# Calculated maximum zone-centre phonon frequency without LO shift and density for crystals that contain lithium

We run PBEsol calculations in Quantum ESPRESSO 7.5 on 13 crystals that contain lithium and collect their maximum zone-centre phonon frequency without LO shift and density in the table below.

```
crystal        structure  max. phonon at Γ, no LO shift (cm⁻¹)  density (g/cm³)
LiRh2As          Heusler                                 441.1             9.51
LiPb           CsCl type                                 255.8             8.23
LiMgPdSn           F-43m                                 351.1             6.42
Li2AgSn            F-43m                                 345.4             5.91
Li2AuAsTe4         P-42m                                 362.9             5.59
LiLa           CsCl type                                 310.9             4.37
LiScO2          I4_1/amd                                 512.0             3.49
LiNbS3              P4mm                                 515.2             2.70
LiMgN       half-Heusler                                 492.1             2.46
LiBe2BO3F2           R32                                1304.0             2.36
Li5PS4Cl2           Amm2                                 540.9             2.03
Li2Mg2CS            P4mm                                 512.6             1.88
KLiH2S2            P-4m2                                2525.3             1.61
```

The table shows a clear tendency. Crystals whose maximum zone-centre phonon frequency without LO shift is higher mostly have a density that is lower. Not every pair follows it. LiRh2As has a maximum zone-centre phonon frequency without LO shift of 441.1 cm⁻¹ and LiLa one of 310.9 cm⁻¹, but the density of LiRh2As is 9.51 g/cm³, which is higher than the 4.37 g/cm³ of LiLa. The maximum zone-centre phonon frequency without LO shift runs from 255.8 cm⁻¹ for LiPb up to 2525.3 cm⁻¹ for KLiH2S2.